# Crystals of space group R-3c and their calculated maximum zone-centre phonon frequency without LO shift, mean nearest-neighbour distance and refractive index

For 14 crystals of space group R-3c, the maximum zone-centre phonon frequency without LO shift, mean nearest-neighbour distance and refractive index were calculated with PBEsol using Quantum ESPRESSO 7.5, and the results are collected in the table below. The column for the mean atomic mass is derived from the formula of each crystal rather than from the calculations.

```
crystal  max. phonon at Γ, no LO shift (cm⁻¹)  mean nearest-neighbour distance (Å)  long-wavelength refractive index  mean atomic mass (u)
Y2O3                                    579.0                                2.224                               2.1                    45
InF3                                    585.2                                2.073                               1.5                    43
LaYO3                                   630.1                                2.245                               2.2                    55
Sc2O3                                   639.5                                2.056                               2.2                    28
GaF3                                    640.5                                1.899                               1.5                    32
AlF3                                    693.8                                1.810                               1.4                    21
LaGaO3                                  701.5                                2.061                               2.2                    51
AlInO3                                  704.3                                1.942                               2.1                    38
Al2O3                                   735.7                                1.864                               1.8                    20
LaAlO3                                  753.6                                2.018                               2.2                    43
YAlO3                                   762.6                                1.957                               2.1                    33
InBO3                                  1219.4                                1.538                               1.9                    35
LiNO3                                  1390.5                                1.432                               1.6                    14
NaNO3                                  1394.9                                1.486                               1.5                    17
```

Crystals with a larger mean nearest-neighbour distance tend to have a lower maximum zone-centre phonon frequency without LO shift, although the relation is not strict. Compared with AlF3, LaAlO3 has the larger mean nearest-neighbour distance (2.018 Å against 1.810 Å) and nevertheless the higher maximum zone-centre phonon frequency without LO shift (753.6 cm⁻¹ against 693.8 cm⁻¹), contrary to the tendency. The highest maximum zone-centre phonon frequency without LO shift in the table belongs to NaNO3, at 1394.9 cm⁻¹, while the lowest is that of Y2O3, at 579.0 cm⁻¹. The maximum zone-centre phonon frequency without LO shift decreases monotonically along AlF3 693.8 cm⁻¹, GaF3 640.5 cm⁻¹, InF3 585.2 cm⁻¹, a series in which one element descends a group of the periodic table.